This section collects substitution energy, maximum atomic spin moment and change in volume per atom for 8 platinum-doped crystals that contain nickel. The values are results of PBE calculations carried out with VASP 6.6.1.

```
crystal    crystal structure                      defect  substitution energy (eV)  max. spin moment of an atom (μB)  change in volume (%)
NiAg                    R-3m  Pt-doped, cell of 32 atoms                     −0.41                               0.4                −0.117
Ni23B6                 Fm-3m  Pt-doped, cell of 29 atoms                     −0.31                               0.5                 1.330
NiCu                 WC type  Pt-doped, cell of 36 atoms                     −0.46                               0.2                 1.402
Fe3Co2Ni               P-3m1  Pt-doped, cell of 36 atoms                     −0.21                               2.8                 1.441
Ni                       fcc  Pt-doped, cell of 27 atoms                     −0.18                               0.7                 2.001
HfNi5                  F-43m  Pt-doped, cell of 24 atoms                     −0.35                               0.2                 2.047
Fe3Ni20B6              Fm-3m  Pt-doped, cell of 29 atoms                      0.06                               3.1                 2.121
FeNiB                   Amm2  Pt-doped, cell of 24 atoms                      0.47                               2.0                 2.841
```

When the crystals are compared pairwise, the one with the higher substitution energy mostly has the larger maximum atomic spin moment too. An exception is found in Pt-doped Ni and Pt-doped Fe3Co2Ni. The substitution energy is −0.18 eV for Pt-doped Ni and −0.21 eV for Pt-doped Fe3Co2Ni, so Pt-doped Ni has the higher substitution energy, while its maximum atomic spin moment, 0.7 μB, is smaller than that of Pt-doped Fe3Co2Ni, 2.8 μB. Crystals that contain iron, of which there are 3, show a mean maximum atomic spin moment of 2.6 μB, while the other crystals average 0.4 μB.

Each defect is taken as neutral, and its energy is computed for atoms exchanged with the pure elements.